You'll find 9 crystals that contain titanium listed below together with their density and effective electron mass, each calculated with r2SCAN+rVV10 using VASP.

| crystal | structure | density (g/cm³) | electron mass (mₑ) |
|---|---|---|---|
| ZrHfTi2O8 | P422 | 6.6 | 3.2 |
| LaTiNO2 | I2_12_12_1 | 6.3 | 1.1 |
| Ba2ZrTiO6 | P4/mmm | 6.1 | 0.7 |
| Ba2TiSnO6 | P4/mmm | 6.7 | 0.4 |
| HfTiPb2O6 | Fm-3m | 9.5 | 0.8 |
| Ba2HfTiO6 | P4/mmm | 7.3 | 0.7 |
| Y2Ti2O7 | Fd-3m | 5.0 | 0.9 |
| TiSn2Se4S2 | P-3m1 | 5.1 | 0.6 |
| HfTi2GeO8 | Pmm2 | 6.1 | 0.5 |

I can't see any clear relation between density and effective electron mass in this table. HfTiPb2O6 has the highest density in the table, at 9.5 g/cm³, and Y2Ti2O7 the lowest, at 5.0 g/cm³. The 4 crystals that contain hafnium have a mean density of 7.4 g/cm³, compared with 5.8 g/cm³ for the rest.